# Mean nearest-neighbour distance, bulk modulus and heat capacity at 300 K for a set of crystals that contain scandium

Listed: mean nearest-neighbour distance, bulk modulus and heat capacity at 300 K of 8 crystals that contain scandium, computed with PET-OMAD-S in UPET.

| crystal | mean nearest-neighbour distance (Å) | bulk modulus (GPa) | isobaric heat capacity at 300 K (J/(K·mol of atoms)) |
|---|---|---|---|
| Sc4Ag3Rh (Im-3m) | 2.88 | 99.2 | 25 |
| ScPdSb (half-Heusler) | 2.72 | 101.2 | 24 |
| Sc4Se3S (Pm-3m) | 2.67 | 92.6 | 23 |
| Sc3TlC (Pm-3m) | 2.44 | 99.0 | 22 |
| Sc3InN4 (Pm-3m) | 2.26 | 197.9 | 20 |
| ScGaN2 (R-3m) | 2.16 | 219.2 | 20 |
| YScB4 (Pmmm) | 2.07 | 165.2 | 17 |
| ScH2 (fluorite) | 2.05 | 95.6 | 10 |

A tendency is seen: as the mean nearest-neighbour distance rises, the heat capacity at 300 K mostly rises with it.